We calculated the volume per atom, longitudinal speed of sound and Young's modulus of 10 crystals that contain oxygen with WC in SIESTA. The table collects the results.

```json
[
  {"crystal": "MgO (rock salt)", "volume per atom (Å³)": 9.56, "longitudinal speed of sound (km/s)": 9.41, "Young's modulus (GPa)": 290.83},
  {"crystal": "ScGaO3 (R-3c)", "volume per atom (Å³)": 11.51, "longitudinal speed of sound (km/s)": 7.43, "Young's modulus (GPa)": 191.34},
  {"crystal": "Zr2N2O (I4/mmm)", "volume per atom (Å³)": 17.69, "longitudinal speed of sound (km/s)": 6.95, "Young's modulus (GPa)": 100.94},
  {"crystal": "KNbO3 (R3m)", "volume per atom (Å³)": 12.85, "longitudinal speed of sound (km/s)": 6.92, "Young's modulus (GPa)": 153.77},
  {"crystal": "RuWO4 (Cmmm)", "volume per atom (Å³)": 10.81, "longitudinal speed of sound (km/s)": 6.91, "Young's modulus (GPa)": 288.12},
  {"crystal": "HfWO5 (Pmma)", "volume per atom (Å³)": 12.51, "longitudinal speed of sound (km/s)": 6.20, "Young's modulus (GPa)": 225.08},
  {"crystal": "ZnO (P4_2/mnm)", "volume per atom (Å³)": 12.35, "longitudinal speed of sound (km/s)": 5.80, "Young's modulus (GPa)": 98.07},
  {"crystal": "AlFeBi2O6 (R3)", "volume per atom (Å³)": 11.73, "longitudinal speed of sound (km/s)": 5.19, "Young's modulus (GPa)": 174.75},
  {"crystal": "Ti2SnPbO6 (I4mm)", "volume per atom (Å³)": 12.72, "longitudinal speed of sound (km/s)": 4.66, "Young's modulus (GPa)": 117.54},
  {"crystal": "GeO2 (P3_121)", "volume per atom (Å³)": 13.32, "longitudinal speed of sound (km/s)": 3.95, "Young's modulus (GPa)": 51.68}
]
```

Among these crystals, MgO has the highest Young's modulus, at 290.83 GPa, and GeO2 the lowest Young's modulus, at 51.68 GPa. As a tendency, a lower Young's modulus is found together with a larger volume per atom. Compared with ZnO, KNbO3 has the larger volume per atom (12.85 Å³ against 12.35 Å³), yet its Young's modulus is higher, at 153.77 GPa against 98.07 GPa.